Table of work function, net spin moment per atom and density of states near the Fermi level: films that contain manganese

This entry records work function, net spin moment per atom and density of states near the Fermi level for 14 films that contain manganese. None of the values are measured: each comes from a PBEsol calculation in SIESTA. These runs used structures relaxed previously with PBE.

```json
[
  {"crystal": "MnO(001)", "crystal structure": "–", "film": "11 Å, Mn at the surface", "work function (eV)": 3.0, "net moment per atom (μB)": 2.4, "DOS within 0.2 eV of the Fermi level (states/eV per atom)": 0.33},
  {"crystal": "Mn2ZnAl(110)", "crystal structure": "P4/mmm", "film": "3.9 Å", "work function (eV)": 4.1, "net moment per atom (μB)": 1.8, "DOS within 0.2 eV of the Fermi level (states/eV per atom)": 0.92},
  {"crystal": "MnFeNi2(100)", "crystal structure": "I-4m2", "film": "5.3 Å", "work function (eV)": 4.1, "net moment per atom (μB)": 2.0, "DOS within 0.2 eV of the Fermi level (states/eV per atom)": 1.05},
  {"crystal": "MnNiSb(110)", "crystal structure": "half-Heusler", "film": "8.3 Å", "work function (eV)": 4.2, "net moment per atom (μB)": 1.3, "DOS within 0.2 eV of the Fermi level (states/eV per atom)": 0.34},
  {"crystal": "LaMn2Ge2(101)", "crystal structure": "I4/mmm", "film": "7.6 Å", "work function (eV)": 4.3, "net moment per atom (μB)": 1.1, "DOS within 0.2 eV of the Fermi level (states/eV per atom)": 0.75},
  {"crystal": "MnGe(001)", "crystal structure": "P2_13", "film": "7.1 Å", "work function (eV)": 4.3, "net moment per atom (μB)": 1.2, "DOS within 0.2 eV of the Fermi level (states/eV per atom)": 0.70},
  {"crystal": "MnSi(001)", "crystal structure": "P2_13", "film": "4.5 Å", "work function (eV)": 4.3, "net moment per atom (μB)": 1.1, "DOS within 0.2 eV of the Fermi level (states/eV per atom)": 0.65},
  {"crystal": "MnPtSb(110)", "crystal structure": "half-Heusler", "film": "8.8 Å", "work function (eV)": 4.4, "net moment per atom (μB)": 1.4, "DOS within 0.2 eV of the Fermi level (states/eV per atom)": 0.40},
  {"crystal": "MnInNi2(110)", "crystal structure": "Heusler", "film": "6.4 Å", "work function (eV)": 4.4, "net moment per atom (μB)": 1.1, "DOS within 0.2 eV of the Fermi level (states/eV per atom)": 0.74},
  {"crystal": "MnGa(110)", "crystal structure": "P4/mmm", "film": "7.7 Å", "work function (eV)": 4.5, "net moment per atom (μB)": 1.5, "DOS within 0.2 eV of the Fermi level (states/eV per atom)": 0.85},
  {"crystal": "MnFeCoNi(110)", "crystal structure": "P4mm", "film": "8.2 Å", "work function (eV)": 4.5, "net moment per atom (μB)": 2.2, "DOS within 0.2 eV of the Fermi level (states/eV per atom)": 0.70},
  {"crystal": "MnGaGe(100)", "crystal structure": "P4/nmm", "film": "5.9 Å", "work function (eV)": 4.5, "net moment per atom (μB)": 1.0, "DOS within 0.2 eV of the Fermi level (states/eV per atom)": 0.73},
  {"crystal": "MnFeCo2(010)", "crystal structure": "Immm", "film": "4.1 Å", "work function (eV)": 4.6, "net moment per atom (μB)": 2.4, "DOS within 0.2 eV of the Fermi level (states/eV per atom)": 0.94},
  {"crystal": "MnGaFePt(110)", "crystal structure": "F-43m", "film": "6.3 Å", "work function (eV)": 4.6, "net moment per atom (μB)": 1.6, "DOS within 0.2 eV of the Fermi level (states/eV per atom)": 1.17}
]
```

No obvious pattern links the density of states near the Fermi level of these crystals to their net spin moment per atom. Averaged over the 4 crystals that contain iron, the net spin moment per atom is 2.0 μB. For the remainder the average is 1.4 μB.